Calculated densities of states near the Fermi level for 8 crystals that contain niobium are tabulated here. Method: AM05, program: SIESTA. The crystal structures had been relaxed with r2SCAN before these calculations. Mean atomic mass comes from the formula alone, not from the calculations.

```
crystal     structure  mean atomic mass (u)  DOS within 0.2 eV of the Fermi level (states/eV per atom)
HfTa2Nb2C5        R3m                  78.6                                                      0.287
TaNbN2           Imm2                  75.5                                                      0.076
HfNb2CN2         P3m1                  67.4                                                      0.426
Nb3B2          P4/mbm                  60.1                                                      0.290
NbVSi            P3m1                  57.3                                                      0.613
ZrNb2CN2         P3m1                  52.8                                                      0.438
Nb2VCN2         P-3m1                  46.1                                                      0.601
ZrTi2Nb2N5        R3m                  44.3                                                      0.437
```

The density of states near the Fermi level spans 0.076 states/eV per atom (TaNbN2) to 0.613 states/eV per atom (NbVSi). Crystals with a higher mean atomic mass mostly have a lower density of states near the Fermi level. Not every pair follows this. For NbVSi the mean atomic mass is 57.3 u, for ZrTi2Nb2N5 it is 44.3 u, yet the density of states near the Fermi level of NbVSi, at 0.613 states/eV per atom, is higher than the 0.437 states/eV per atom of ZrTi2Nb2N5.